Calculated density and lattice parameter a of crystals of space group I4/mcm that contain tin

This table covers 8 crystals of space group I4/mcm that contain tin. Their density and lattice parameter a were obtained from calculations with PBEsol in the unnamed code.

| crystal | density (g/cm³) | a (Å) |
|---|---|---|
| Th2Sn | 10.765 | 7.617 |
| Ba3SnO5 | 6.284 | 7.229 |
| TaSn2 | 10.624 | 6.889 |
| CuSn2 | 8.189 | 6.656 |
| RuSn2 | 9.745 | 6.356 |
| CoSn2 | 9.249 | 6.278 |
| SrSnO3 | 6.396 | 5.661 |
| Au2Sn | 13.601 | 5.462 |

The lattice parameter a ranges from 5.462 Å for Au2Sn to 7.617 Å for Th2Sn. In these crystals, the density and the lattice parameter a do not appear to be related in any clear way. The density hardly distinguishes Ba3SnO5 from SrSnO3, at 6.284 g/cm³ and 6.396 g/cm³, whereas the lattice parameter a differs clearly: 7.229 Å against 5.661 Å.